# Crystals that contain sulfur and their volume per atom and band gap

The volume per atom and band gap in this table came from RPBE calculations run in GPAW 26.7.0, one for each of the 8 crystals that contain sulfur.

<table>
<tr><th>crystal</th><th>structure</th><th>volume per atom (Å³)</th><th>band gap (eV)</th></tr>
<tr><td>BeS</td><td>zinc blende</td><td>15.0</td><td>3.328</td></tr>
<tr><td>ZnS</td><td>zinc blende</td><td>20.9</td><td>2.024</td></tr>
<tr><td>Ge4TeS3</td><td>Pm-3m</td><td>22.7</td><td>0.000</td></tr>
<tr><td>PbS</td><td>rock salt</td><td>28.0</td><td>0.645</td></tr>
<tr><td>ZnCdSeS</td><td>P3m1</td><td>25.7</td><td>0.687</td></tr>
<tr><td>Y2SO2</td><td>P-3m1</td><td>16.9</td><td>3.100</td></tr>
<tr><td>MgS</td><td>rock salt</td><td>18.3</td><td>2.866</td></tr>
<tr><td>YTlS2</td><td>R-3m</td><td>27.6</td><td>1.608</td></tr>
</table>

When we lined up volume per atom against band gap, the crystals with a larger volume per atom mostly had a smaller band gap, though not in every case. Take YTlS2 and Ge4TeS3. YTlS2 had a larger volume per atom (27.6 Å³ vs. 22.7 Å³) but a larger band gap (1.608 eV vs. 0.000 eV), which went against the trend. Looking down the volume per atom column, PbS came out on top with 28.0 Å³, while BeS was at the other end with 15.0 Å³.

RPBE usually gives volumes slightly larger than measured, and so densities slightly too low.